**Calculated distance to the site's neighbours and change in volume per atom of point defects in crystals that contain germanium**

The table lists the distance to the site's neighbours and change in volume per atom of 14 point defects in crystals that contain germanium. The values were calculated with PBEsol in CP2K 2026.2.

| crystal | crystal structure | defect | mean distance to neighbours (Å) | change in volume (%) |
|---|---|---|---|---|
| SiGe | zinc blende | 12.5% Ga | 2.43 | 0.8 |
| SiGeSn | Pmm2 | 25% In | 2.78 | -0.8 |
| GeSn4Te4Se | R3m | 8.33% Sb | 3.08 | -1.3 |
| Ge | P4_32_12 | P-doped, cell of 24 atoms | 2.47 | -0.6 |
| TiPdGe | P-62m | Sn-doped, cell of 27 atoms | 2.71 | 2.3 |
| Pd2SiGe | Pmc2_1 | 25% Bi | 2.84 | 5.6 |
| SiGe2Sn | P3m1 | Mn-doped, cell of 32 atoms | 2.44 | 0.0 |
| GeSn2Te2Se | P3m1 | Cu-doped, cell of 24 atoms | 2.40 | -1.8 |
| Si7Ge | P-42m | Sb-doped, −2.25% biaxial strain in the (001) plane, cell of 32 atoms | 2.56 | 0.9 |
| GeSnO4 | Cmmm | 12.5% Ta | 1.99 | 2.2 |
| CdGeP2 | I-42d | Pb-doped, cell of 40 atoms | 2.81 | 2.0 |
| Ge3N4 | P6_3/m | 6.25% O | 1.95 | 2.2 |
| Si4Ge5Sn | Cm | B-doped, cell of 30 atoms | 2.14 | -2.9 |
| Ta2W2Si5Ge3 | Pm | 20% Al | 2.72 | 1.4 |

The distance to the site's neighbours of GeSn4Te4Se with 8.33% Sb is 3.08 Å. This is the largest value in the table. The distance to the site's neighbours of Ge3N4 with 6.25% O is the smallest, at 1.95 Å. In this table, the change in volume per atom and the distance to the site's neighbours show no clear relation.